Computed ionisation energy, band gap and electron affinity of films with (11-20) faces

We consider 9 films with (11-20) faces. Their ionisation energy, band gap and electron affinity were computed in VASP at the LDA level and are listed below. Before these calculations, all structures were relaxed with PBEsol.

```
crystal          crystal structure             film  ionisation energy (eV)  band gap (eV)  electron affinity (eV)
GeSn(11-20)                   R-3m  6.5 Å, H-capped                   4.802            0.8                     4.1
MgGeSe3(11-20)                 R3c           13.2 Å                   6.109            0.5                     5.6
InBP2(11-20)                   R3m            7.3 Å                   5.212            0.5                     4.7
Al2AsP(11-20)                  R3m            3.9 Å                   6.002            2.0                     4.0
ScGaHgO4(11-20)                R3m            5.0 Å                   7.050            2.4                     4.7
Ge(11-20)                 P6_3/mmc  6.0 Å, H-capped                   5.088            1.8                     3.3
Y2SO2(11-20)                 P-3m1            7.5 Å                   4.803            2.5                     2.4
SiSnC2(11-20)                  R3m            6.6 Å                   5.272            0.4                     4.9
ZnSnN2(11-20)                 P3m1            6.8 Å                   5.546            0.2                     5.4
```

Among these crystals, the band gap of Y2SO2(11-20) is largest, namely 2.5 eV. That of ZnSnN2(11-20) is smallest, namely 0.2 eV. On the whole, the electron affinity is smaller where the band gap is larger. This is a tendency, not a law. ScGaHgO4(11-20) is an exception. Its band gap is larger than that of Ge(11-20) (2.4 eV against 1.8 eV). Yet its electron affinity, 4.7 eV, is larger than that of Ge(11-20), 3.3 eV. The 3 crystals that contain tin have a mean band gap of 0.5 eV. For the others, the mean is 1.6 eV.